Calculated mean nearest-neighbour distance, maximum atomic spin moment and ionisation energy for sheets that contain chromium

Below are the mean nearest-neighbour distance, maximum atomic spin moment and ionisation energy of 6 sheets that contain chromium. All values were calculated with r2SCAN+rVV10 using VASP 6.6.1.

```
crystal,form,mean nearest-neighbour distance (Å),max. spin moment of an atom (μB),ionisation energy (eV)
CrBr3,single layer,2.504,3.04,6.97
CrClO,single layer,2.092,2.91,6.47
CrCl3,2 layers,2.344,2.96,7.38
CrSBr,2 layers,2.428,3.06,6.43
CrCoS2Br2,2 layers,2.339,3.02,6.25
CrPS4,single layer,2.099,2.99,6.13
```

Of all entries, CrSBr has the largest maximum atomic spin moment, at 3.06 μB, and CrClO the smallest, at 2.91 μB. Crystals with a larger maximum atomic spin moment mostly have a larger mean nearest-neighbour distance as well. CrSBr and CrBr3 go against this tendency. The maximum atomic spin moment of CrSBr is larger (3.06 μB against 3.04 μB), but its mean nearest-neighbour distance is smaller (2.428 Å against 2.504 Å). Of the crystals in the table, 3 contain bromine. Their mean maximum atomic spin moment is 3.04 μB, while the remaining ones average 2.95 μB.